Calculated densities of states near the Fermi level are given for 15 crystals that contain boron. The calculations were done with MS2 in VASP 6.6.1. For the structures, an earlier relaxation with PBEsol was used. Unlike the other columns, the mean atomic mass is taken from the formula. No calculation is needed for it.

```
crystal    structure  mean atomic mass (u)  DOS within 0.2 eV of the Fermi level (states/eV per atom)
B4PN3           P3m1                 14.53                                                      0.068
CaTiB4C4        P4/m                 17.92                                                      0.135
CrMoB8          C2/m                 23.44                                                      0.110
B4SbN3          P3m1                 25.88                                                      0.112
CrB             Pnma                 31.40                                                      0.688
MnB             Pnma                 32.87                                                      0.382
FeB             Pnma                 33.33                                                      0.551
VFeB           P-62m                 39.20                                                      0.503
BaSiBH          P3m1                 44.31                                                      0.065
NbFeB          P-62m                 53.19                                                      0.416
LuFe2B2C      I4/mmm                 53.38                                                      0.379
Al2BSb2As       P3m1                 63.87                                                      0.083
TaFeB          P-62m                 82.53                                                      0.645
InBSb2          P3m1                 92.29                                                      0.223
LuAu2B2C      I4/mmm                100.42                                                      0.220
```

The density of states near the Fermi level ranges from 0.065 states/eV per atom for BaSiBH to 0.688 states/eV per atom for CrB. For these crystals, the density of states near the Fermi level cannot be told from the mean atomic mass. No clear relation is found. Averaged over the 5 crystals that contain iron, the density of states near the Fermi level is 0.499 states/eV per atom. Averaged over the others, it is 0.209 states/eV per atom. No steady rise or fall in density of states near the Fermi level is found down the group: VFeB 0.503 states/eV per atom, NbFeB 0.416 states/eV per atom, TaFeB 0.645 states/eV per atom. Only one element is changed.

Whether each of these crystals can actually be made is not shown by such calculations. Some are known only on paper.